The table gives maximum atomic spin moment and band gap of 8 crystals that contain potassium. These are calculated values, obtained with PW91 in SIESTA 5.4.2. Geometry relaxation was done with a different method, PBEsol, before these calculations. The mean atomic mass is not a calculated result. It follows from the formula.

```
crystal  structure  max. spin moment of an atom (μB)  band gap (eV)  mean atomic mass (u)
KMnAuS2      I-4m2                             4.258            0.5                 71.03
KCo2Se2     I4/mmm                             0.898            0.0                 62.98
KMnAgS2      I-4m2                             4.291            0.8                 53.21
K4IrO4        I4/m                             1.567            0.4                 45.85
KMnCuS2      I-4m2                             4.138            0.4                 44.34
KLiMnS2      I-4m2                             4.275            0.5                 33.02
KNaFeF4       I4mm                             3.546            0.5                 27.70
KNaMnF4       I4mm                             4.493            2.0                 27.57
```

The maximum atomic spin moment of KNaMnF4 is the largest in the set (4.493 μB). The maximum atomic spin moment of KCo2Se2 is the smallest (0.898 μB). Crystals with a larger maximum atomic spin moment mostly have a larger band gap as well. Compare KMnCuS2 and KNaFeF4. Maximum atomic spin moment: 4.138 μB and 3.546 μB. Band gap: 0.4 eV and 0.5 eV. So KMnCuS2 has the larger maximum atomic spin moment but the smaller band gap.

Expect the PW91 band gaps to be smaller than measured gaps, as is usual for this method.